For 12 crystals of three elements we ran LDA calculations in GPAW 26.7.0. The table shows the resulting degrees of spin polarisation near the Fermi level. The crystal structures had been relaxed with rev-vdW-DF2 before these calculations. The mean atomic mass column is not computed by the method. It is fixed by the formula of each crystal.

```
crystal             mean atomic mass (u)  degree of spin polarisation (%)
VMoS4 (P-6m2)                         46                               13
VMoCl4 (P2/m)                         48                               40
VSn2S6 (P-3m1)                        53                               84
Fe2AsCl (P4mm)                        56                               13
Mn2SbP2 (P6_3/mmc)                    59                               19
CrPSe3 (C2/m)                         64                                9
Mn2PI (P3m1)                          67                               62
ReMoS4 (P-6m2)                        68                               13
Mn2BiP2 (P6_3/mmc)                    76                               47
VCrTe4 (P2/m)                        102                               68
FeCuI4 (Cm)                          104                               41
ReMoTe4 (P-6m2)                      132                                7
```

Among these crystals, VSn2S6 has the highest degree of spin polarisation near the Fermi level (84 %) and ReMoTe4 the lowest (7 %). We do not see any clear link between mean atomic mass and degree of spin polarisation near the Fermi level for these crystals. Mn2PI and ReMoS4 almost match in mean atomic mass, at 67 u and 68 u, but differ clearly in degree of spin polarisation near the Fermi level, at 62 % and 13 %. Taking only the 4 crystals that contain vanadium, the mean degree of spin polarisation near the Fermi level comes to 51 %. The rest of the table gives 26 %.